Here I report calculated volume per atom and formation energy for 12 crystals that contain hafnium. All values come from PET-MAD-S 1.6+D3(BJ) calculations carried out in UPET 0.3.1.

| crystal | volume per atom (Å³) | formation energy (eV/atom) |
|---|---|---|
| ZrHf3S8 (P2/m) | 22.44 | −1.900 |
| Hf2TiS6 (C2/m) | 21.26 | −1.792 |
| HfTiS4 (P2/m) | 20.63 | −1.741 |
| Hf3TiSe8 (C2/m) | 24.22 | −1.479 |
| HfPtS4 (P2/m) | 20.53 | −1.119 |
| ZrHfBr3Cl5 (P1) | 29.36 | −2.032 |
| ZrHfGa2P4F2 (Imm2) | 18.68 | −1.137 |
| ZrHfSe4 (C2/m) | 25.27 | −1.563 |
| Ca2ZrHfS6 (R3) | 23.29 | −2.089 |
| HfSi2N4 (Imma) | 9.88 | −1.170 |
| ZrHfF8 (C222) | 12.03 | −4.006 |
| ZrHfPt2Se8 (C2/m) | 23.20 | −0.909 |

At the upper end of the formation energy values lies ZrHfPt2Se8 with −0.909 eV/atom. At the lower end lies ZrHfF8 with −4.006 eV/atom. Sorting the crystals by formation energy reveals no clear pattern in the volume per atom.